### Density and volume per atom for a set of crystals that contain rubidium

For 15 crystals that contain rubidium, the density and volume per atom were calculated with MACE-MPA-0 using MACE 0.3.16, and the results are collected in the following table. As for the mean atomic mass, it follows from the formula rather than from the calculations.

```
crystal	structure	density (g/cm³)	volume per atom (Å³)	mean atomic mass (u)
CsRbHgPdI6	I-4m2	4.682	45.63	128.68
RbI	CsCl type	3.912	45.08	106.18
RbKIBr	P4/mmm	3.070	44.81	82.84
RbPbBr3	cubic perovskite	4.107	43.05	106.48
RbCuAgBr4	I-4m2	3.816	35.84	82.36
RbKSeBr6	P4_2/mmc	3.581	35.19	75.88
Rb8GeSnS8	F-43m	3.077	33.93	62.86
Rb4FeSbCl12	P4/mmm	2.818	30.93	52.49
RbK3Cd4Cl12	Im-3m	3.050	29.34	53.89
RbH	rock salt	2.671	26.88	43.24
RbVCl3	P6_3/mmc	3.024	26.66	48.55
RbNaO2	Pmmn	3.174	18.37	35.11
RbScO2	P6_3/mmc	3.981	16.94	40.61
RbLaMg2O4	P4/mmm	4.327	16.16	42.12
RbLaIrO4	I4mm	7.772	14.67	68.66
```

Of all the entries, CsRbHgPdI6 reaches the largest volume per atom and RbLaIrO4 the smallest volume per atom, at 45.63 Å³ and 14.67 Å³ respectively. In most cases, a crystal with a larger volume per atom also has a higher mean atomic mass.

Compared with RbLaIrO4, RbH has the larger volume per atom (26.88 Å³ against 14.67 Å³). Even so, its mean atomic mass is lower: 43.24 u against 68.66 u. Close in volume per atom (45.63 Å³ and 44.81 Å³), the crystals CsRbHgPdI6 and RbKIBr are far apart in mean atomic mass, at 128.68 u and 82.84 u. A mean volume per atom of 16.54 Å³ is found for the 4 crystals that contain oxygen, compared with 36.12 Å³ for the others.